Calculated elastic constant C11, Poisson's ratio, elastic constant C13 and shear modulus for crystals of space group R-3m that contain carbon

The unnamed code was used with PBEsol for all entries. The table holds elastic constant C11, Poisson's ratio, elastic constant C13 and shear modulus. It covers 10 crystals of space group R-3m that contain carbon.

| crystal | C11 (GPa) | Poisson's ratio | C13 (GPa) | shear modulus (GPa) |
|---|---|---|---|---|
| SiC4 | 653 | 0.1534 | 89.55 | 271 |
| TaNbC2 | 611 | 0.2275 | 213.62 | 221 |
| TaNb3C4 | 607 | 0.2236 | 206.39 | 221 |
| TaAlC2 | 542 | 0.2597 | 133.61 | 149 |
| NbAlC2 | 519 | 0.2668 | 132.38 | 139 |
| VAlC2 | 492 | 0.2534 | 156.00 | 153 |
| ScNbC2 | 476 | 0.2091 | 132.31 | 173 |
| ThB2C | 421 | 0.2242 | 100.95 | 129 |
| TiAlC2 | 386 | 0.3089 | 164.22 | 100 |
| Ca3MgC4N8 | 111 | 0.3737 | 57.27 | 22 |

Compare the shear modulus with the Poisson's ratio. Crystals with a higher shear modulus mostly have a lower Poisson's ratio. This is a tendency, not a rule. An exception is TaAlC2 compared with ThB2C. Its shear modulus is higher: 149 GPa versus 129 GPa. Its Poisson's ratio is higher: 0.2597 versus 0.2242. One element moves down its group in VAlC2 0.2534, NbAlC2 0.2668, TaAlC2 0.2597. The Poisson's ratio rises at some steps and falls at others. Among these crystals, Ca3MgC4N8 has the highest Poisson's ratio. SiC4 has the lowest one.